**Computed density and mean nearest-neighbour distance of crystals of space group Amm2**

The following table gives the density and mean nearest-neighbour distance of 9 crystals of space group Amm2. The values are results of r2SCAN+D3(BJ) calculations carried out in GPAW 26.7.0. The mean atomic mass is fixed by the composition and is not an outcome of the calculations.

| crystal | density (g/cm³) | mean nearest-neighbour distance (Å) | mean atomic mass (u) |
|---|---|---|---|
| GaIn3Sb4 | 5.700 | 2.731 | 113 |
| Cu3Au3Sn2 | 12.641 | 2.652 | 127 |
| GaIn3Sb2P2 | 5.298 | 2.559 | 90 |
| Zn4TeSe3 | 5.519 | 2.456 | 78 |
| GaIn3P4 | 4.652 | 2.454 | 67 |
| Zn4TeS3 | 4.760 | 2.355 | 61 |
| Ga3BP3N | 4.324 | 1.992 | 41 |
| InB5P2N4 | 3.149 | 1.583 | 24 |
| AlB5P2N4 | 2.321 | 1.561 | 17 |

The largest mean nearest-neighbour distance belongs to GaIn3Sb4 (2.731 Å) and the smallest to AlB5P2N4 (1.561 Å). Sorting the table by mean nearest-neighbour distance shows the mean atomic mass increasing for the most part. A departure from this is found for GaIn3Sb4 and Cu3Au3Sn2. Although the mean nearest-neighbour distance of GaIn3Sb4 is larger (2.731 Å versus 2.652 Å), its mean atomic mass is lower (113 u versus 127 u).